For 10 crystals of two elements, the elastic constant C13 and elastic constant C33 listed in the table are results of calculations carried out with SIESTA 5.4.2 at the vdW-DF-C09 level.

```
crystal            C13 (GPa)  C33 (GPa)
NbSe2 (P6_3/mmc)          13         57
MoS2 (P6_3/mmc)           15         66
CdCl2 (CdI2 type)         15         29
NaN3 (R-3m)               22        105
BiSb (R3m)                25         44
AlN (P-6m2)               43         67
PdPb2 (I4/mmm)            51         68
La2O3 (P-3m1)             92        142
HfO2 (I4_1/amd)          144        228
RhW (WC type)            200        584
```

On the whole, the elastic constant C13 and the elastic constant C33 rise together: where the elastic constant C13 is higher, the elastic constant C33 is usually higher too. One departure from the trend concerns BiSb and MoS2. Although the elastic constant C13 of BiSb is higher, at 25 GPa compared with 15 GPa, its elastic constant C33 is lower, 44 GPa against 66 GPa. A similar exception appears for AlN and NaN3. Here AlN shows the higher elastic constant C13 (43 GPa versus 22 GPa), and yet the elastic constant C33 of AlN, 67 GPa, is lower than the 105 GPa obtained for NaN3. The elastic constant C33 spans the range from 29 GPa for CdCl2 to 584 GPa for RhW.